## Calculated band gaps, crystals that contain hydrogen

For 10 crystals that contain hydrogen, the band gaps were calculated with HSE06+D3(BJ) in VASP 6.6.1 and collected in the table below. All crystal structures came from an earlier relaxation with PBEsol. The mean atomic mass was worked out from the formula and was not part of the computed results.

<table>
<tr><th>crystal</th><th>structure</th><th>mean atomic mass (u)</th><th>band gap (eV)</th></tr>
<tr><td>Sr2HN</td><td>R-3m</td><td>47.6</td><td>2.8</td></tr>
<tr><td>KHF2</td><td>I4/mcm</td><td>19.5</td><td>9.4</td></tr>
<tr><td>SrCaH4</td><td>Pmc2_1</td><td>22.0</td><td>4.1</td></tr>
<tr><td>Cs2LiGaH6</td><td>P-3m1</td><td>34.9</td><td>2.7</td></tr>
<tr><td>AlH3</td><td>Pnnm</td><td>7.5</td><td>4.3</td></tr>
<tr><td>CaGaGeH</td><td>P3m1</td><td>45.9</td><td>0.8</td></tr>
<tr><td>CaGaSiH</td><td>P3m1</td><td>34.7</td><td>0.6</td></tr>
<tr><td>CaGaSnH</td><td>P3m1</td><td>57.4</td><td>0.7</td></tr>
<tr><td>Cs2LiGaH4F2</td><td>C2/m</td><td>38.5</td><td>3.6</td></tr>
<tr><td>MgCdHF3</td><td>Cmcm</td><td>32.5</td><td>6.0</td></tr>
</table>

The band gap was largest for KHF2 and smallest for CaGaSiH, with values of 9.4 eV and 0.6 eV. Where the band gap was larger, the mean atomic mass was mostly lower. Sr2HN and CaGaSiH did not fit this. The band gap of Sr2HN was larger (2.8 eV against 0.6 eV), but its mean atomic mass, 47.6 u, was higher than the 34.7 u of CaGaSiH. The band gap did not change in one direction along the series CaGaSiH 0.6 eV, CaGaGeH 0.8 eV, CaGaSnH 0.7 eV, although only one element moved down its group. The mean band gap was 6.3 eV for the 3 crystals that contain fluorine and 2.3 eV for the rest.